We calculated the minimum direct gap, mean nearest-neighbour distance, ionisation energy and electron affinity of 11 films with (010) faces that contain sulfur with PBE, using the unnamed plane-wave code. The values are collected below.

```
crystal,crystal structure,film,minimum direct gap (eV),mean nearest-neighbour distance (Å),ionisation energy (eV),electron affinity (eV)
Zr2SO3(010),–,"10 Å, S at the surface",2.28,2.183,6.944,4.69
Zn2Cd3S5(010),Cm,8.1 Å,1.88,2.388,6.032,4.16
ZnCd3Se2S2(010),Cm,4.2 Å,2.08,2.416,5.897,3.81
Ag2S(010),Cmcm,11.1 Å,1.39,2.419,5.519,4.13
In2Te2S(010),Cm,8.5 Å,1.32,2.613,5.464,4.14
Ag4GeCS6(010),Cm,11.8 Å,0.87,2.142,5.460,4.74
Zn2Cd2Hg2Te3S3(010),–,"9 Å, S at the surface",0.64,2.547,5.450,4.81
K6Au6Ge3Se8S4(010),–,"10 Å, S at the surface",1.56,2.568,5.118,3.59
Cu2GeS3(010),Cc,11.3 Å,0.37,2.257,5.038,4.67
SrLiSbS3(010),P2_1/c,12.4 Å,1.11,2.486,4.842,3.79
SnPb4Te2S3(010),I4mm,9.3 Å,0.41,2.885,4.090,3.68
```

The minimum direct gap mostly follows the ionisation energy. A crystal whose ionisation energy is higher usually also has a larger minimum direct gap. In2Te2S(010) and K6Au6Ge3Se8S4(010) break the pattern. In2Te2S(010) has the higher ionisation energy, 5.464 eV to 5.118 eV, but its minimum direct gap is smaller, 1.32 eV to 1.56 eV.